# Calculation record: formation energy and density of crystals of space group C2

Calculations with SevenNet-l3i5+D3(BJ) in SevenNet 0.13.0 gave the formation energy and density of 15 crystals of space group C2, which the table reports.

| crystal | formation energy (eV/atom) | density (g/cm³) |
|---|---|---|
| ZrSi2O6 | −2.9027 | 2.910 |
| HfSi3O8 | −2.8974 | 3.133 |
| Si2GeO6 | −2.4223 | 3.203 |
| TiGe2O6 | −2.0827 | 3.522 |
| GeC3O8 | −1.0446 | 3.578 |
| AuAsP2S7 | −0.1693 | 3.768 |
| SnC3O8 | −1.0343 | 4.033 |
| ZrTiO4 | −3.1770 | 4.268 |
| In3As2P | −0.1819 | 5.270 |
| Li2TaNbO6 | −2.5642 | 5.356 |
| AgAsO2 | −0.7710 | 5.491 |
| In2Cu2Se3S | −0.4238 | 5.530 |
| Zr6TiGeO16 | −3.1474 | 5.696 |
| Sc2TaNbGe4O16 | −2.3862 | 6.188 |
| YScTa2O8 | −3.2366 | 7.352 |

Ordering the crystals by formation energy gives no recognisable order in the density. AuAsP2S7 shows the highest formation energy in the table, −0.1693 eV/atom. The lowest formation energy, −3.2366 eV/atom, belongs to YScTa2O8.